**Band gaps of crystals that contain barium**

I ran r2SCAN calculations in GPAW for 10 crystals that contain barium, and the table gives the resulting band gaps. The mean atomic mass was derived from the formula rather than from the runs.

\begin{tabular}{lrr}
\hline
crystal & band gap (eV) & mean atomic mass (u) \\
\hline
BaGa2Au3 (P-3m1) & 0.00 & 145 \\
Ba2AuN (R3m) & 1.04 & 121 \\
BaGa3Sn2 (P-3m1) & 0.00 & 97 \\
Ba4Sn5PbO15 (P4/mmm) & 1.69 & 64 \\
Ba2TiPbO6 (Pmm2) & 0.70 & 63 \\
Ba4TiTa2FeO12 (I4/mmm) & 0.00 & 60 \\
BaZr2SnO6 (Pmm2) & 3.15 & 53 \\
Ba3CaRu2O9 (P-3m1) & 0.00 & 53 \\
Ba2NbFeO6 (Fm-3m) & 1.07 & 52 \\
BaCoO3 (P6\_3/mmc) & 0.00 & 49 \\
\hline
\end{tabular}

Plotting the band gap against the mean atomic mass for these crystals gave no clear pattern. For the 3 crystals that contain tin, the band gap averaged 1.61 eV, compared with 0.40 eV for the remaining ones. Whether all of these crystals can be made was not something the calculations could show, and a few exist only on paper.